This table holds 9 crystals of space group Pm-3m. Each row gives the volume per atom and minimum direct gap, calculated with optB88-vdW in CP2K.

```
crystal  volume per atom (Å³)  minimum direct gap (eV)
Ba4Te3S                  41.4                      1.6
Sr4Te3S                  35.0                      2.0
Ba3PbS4                  32.3                      1.8
Ba3SnS4                  32.0                      1.2
Ba3GeS4                  31.2                      1.5
Ca4Te3S                  30.1                      1.8
BaSr3O4                  18.6                      2.5
Sr3CdO4                  16.4                      0.6
Sr3MgO4                  15.9                      2.0
```

The volume per atom of Ba4Te3S is 41.4 Å³. This is the largest value here. The smallest value belongs to Sr3MgO4, at 15.9 Å³. Compare the volume per atom with the minimum direct gap. No clear trend links them in this set. The 6 crystals that contain sulfur have a mean volume per atom of 33.7 Å³. The others have a mean of 17.0 Å³. The series Ca4Te3S 30.1 Å³, Sr4Te3S 35.0 Å³, Ba4Te3S 41.4 Å³ changes one element down a group. The volume per atom grows at every step.